Calculated band gaps of crystals of space group Cm that contain oxygen

For 12 crystals of space group Cm that contain oxygen, the band gaps given below were obtained from LAK calculations carried out in VASP 6.6.1. All values refer to crystal structures that had been relaxed with PBEsol in an earlier step. Unlike the other columns, the mean atomic mass is determined by the formula alone and was not calculated.

```
crystal      mean atomic mass (u)  band gap (eV)
HfIn2WO7                    64.00           0.00
LiCo2S2O2                   31.56           0.00
MgZn6CdO8                   41.06           1.50
GaInO3                      46.51           2.07
Ti2SnPb3O9                  65.34           2.84
Li7AgO4                     18.37           2.87
K2IBrO6                     38.10           2.90
Rb2IBrO6                    47.37           3.24
HfIn2SiO7                   49.84           3.51
Cs4LiV2AgO8                 54.77           3.52
Cs2IBrO6                    56.86           3.60
Na2IBrO6                    34.88           4.18
```

Along the series Na2IBrO6 4.18 eV, K2IBrO6 2.90 eV, Rb2IBrO6 3.24 eV, Cs2IBrO6 3.60 eV, which descends one group of the periodic table, the band gap shows no steady trend. The band gap shows no systematic dependence on the mean atomic mass for these crystals. The mean band gap is 3.48 eV for the 4 crystals that contain bromine and 2.04 eV for all other crystals in the table.